## Computed values of transverse speeds of sound for crystals of space group Pm-3m

VASP 6.6.1 calculations with PBEsol provided the transverse speeds of sound of the 10 crystals of space group Pm-3m in the table. The mean atomic mass is not a result of the calculations. It follows from the chemical formula.

| crystal | transverse speed of sound (km/s) | mean atomic mass (u) |
|---|---|---|
| ScPb3Se4 | 1.8 | 122.8 |
| Rb3KI4 | 1.2 | 100.4 |
| HfV3C4 | 5.0 | 47.4 |
| Sc3GaC | 4.7 | 43.3 |
| Sc3InC | 4.3 | 52.3 |
| Li4I3Cl | 2.0 | 55.5 |
| Sc3TlC | 3.7 | 70.3 |
| RbK3Br4 | 1.6 | 65.3 |
| RbK3H4 | 2.4 | 25.8 |
| Sc3AlC | 5.2 | 34.8 |

Where the transverse speed of sound is higher, the mean atomic mass is mostly lower. HfV3C4 and RbK3H4 are one exception. HfV3C4 has the higher transverse speed of sound of the two, 5.0 km/s compared with 2.4 km/s, while its mean atomic mass, 47.4 u, is higher than that of RbK3H4, 25.8 u. Among the crystals, the 5 that contain carbon average 4.6 km/s in transverse speed of sound, against 1.8 km/s for the remainder. The highest and lowest values of the transverse speed of sound are those of Sc3AlC (5.2 km/s) and Rb3KI4 (1.2 km/s).